The table below collects the calculated density of states near the Fermi level and change in volume per atom of 8 point defects in crystals that contain lanthanum, obtained with PBEsol in the unnamed plane-wave code.

```
crystal	crystal structure	defect	DOS within 0.4 eV of the Fermi level (states/eV per atom)	change in volume (%)
LaBC	I4mm	Lu-doped, cell of 24 atoms	0.341	-2.6
LaNiAuSn2	Cmme	As-doped, cell of 30 atoms	0.418	-1.1
LaHg	P4/mmm	Zn-doped, +3% biaxial strain in the (001) plane, cell of 32 atoms	1.128	-0.5
La	hcp	6.25% Y, +0.8% biaxial strain in the (0001) plane	1.753	0.1
La2Sb	I4/mmm	Bi-doped, cell of 30 atoms	1.168	0.4
La2Co3	Cmce	16.7% Fe	1.089	0.9
La2Al7Cu	P4mm	Ag-doped, cell of 40 atoms	0.384	1.0
LaNi5	P6/mmm	Pt-doped, cell of 36 atoms	1.073	1.2
```

Across the table, the change in volume per atom is largest for Pt-doped LaNi5 (1.2 %) and smallest for Lu-doped LaBC (-2.6 %). Across these crystals, the change in volume per atom does not follow the density of states near the Fermi level in any evident way.